Below are 16 strontium-doped crystals that contain oxygen. For each, substitution energy, change in volume per atom and distance to the site's neighbours were calculated with PET-OMat-S, using UPET 0.3.1.

```
crystal,crystal structure,defect,substitution energy (eV),change in volume (%),mean distance to neighbours (Å)
BaCu2O2,I4_1/amd,"Sr-doped, cell of 30 atoms",-0.2,-2.05,2.66
Ba2LaCu3O6,P4/mmm,"Sr-doped, cell of 24 atoms",0.0,-1.70,2.80
BaCaTi2O6,Amm2,"Sr-doped, cell of 40 atoms",-0.3,-1.15,2.83
Ba2TiNbO6,P4/mmm,"Sr-doped, cell of 30 atoms",-0.1,-0.90,2.87
Ba2ZrSnO6,P4/mmm,"Sr-doped, cell of 30 atoms",0.1,-0.79,2.94
Ba2ZrHfO6,P4/mmm,"Sr-doped, cell of 30 atoms",0.1,-0.72,2.95
Ba2ZrRuO6,P4/mmm,"Sr-doped, cell of 40 atoms",0.0,-0.63,2.89
Ba2ZrPbO6,Fm-3m,"Sr-doped, cell of 40 atoms",0.2,-0.55,2.99
CsRbSb2O6,Fm-3m,"Sr-doped, cell of 40 atoms",-4.8,0.43,2.81
LaYAl2O6,R32,"Sr-doped, cell of 40 atoms",2.3,0.85,2.46
LaY2AlO6,R3,"Sr-doped, cell of 30 atoms",3.9,0.97,2.51
LaYO3,R32,"Sr-doped, cell of 30 atoms",3.6,2.06,2.56
Y2Si2O7,C2/m,"Sr-doped, cell of 33 atoms",3.4,2.43,2.54
InGaZnO4,R3m,"Sr-doped, cell of 28 atoms",-0.7,2.94,2.44
YClO,P4/nmm,"Sr-doped, cell of 24 atoms",2.5,4.79,2.50
IrO2,P4_2/mnm,"Sr-doped, cell of 24 atoms",-2.2,5.86,2.30
```

A larger distance to the site's neighbours mostly goes with a smaller change in volume per atom. Compare Sr-doped Ba2ZrPbO6 and Sr-doped BaCu2O2. For Sr-doped Ba2ZrPbO6, the distance to the site's neighbours is 2.99 Å, for Sr-doped BaCu2O2 it is 2.66 Å. So the distance to the site's neighbours of Sr-doped Ba2ZrPbO6 is larger. But the change in volume per atom of Sr-doped Ba2ZrPbO6, -0.55 %, is larger than that of Sr-doped BaCu2O2, -2.05 %. Sr-doped Ba2ZrPbO6 has the largest distance to the site's neighbours in the table, 2.99 Å. The smallest distance to the site's neighbours belongs to Sr-doped IrO2, with 2.30 Å. Of the crystals in the table, 8 contain barium. Mean distance to the site's neighbours of this group: 2.87 Å. Mean distance to the site's neighbours of the others: 2.52 Å. Defect energies are given for neutral defects. Atoms are exchanged with the pure elements.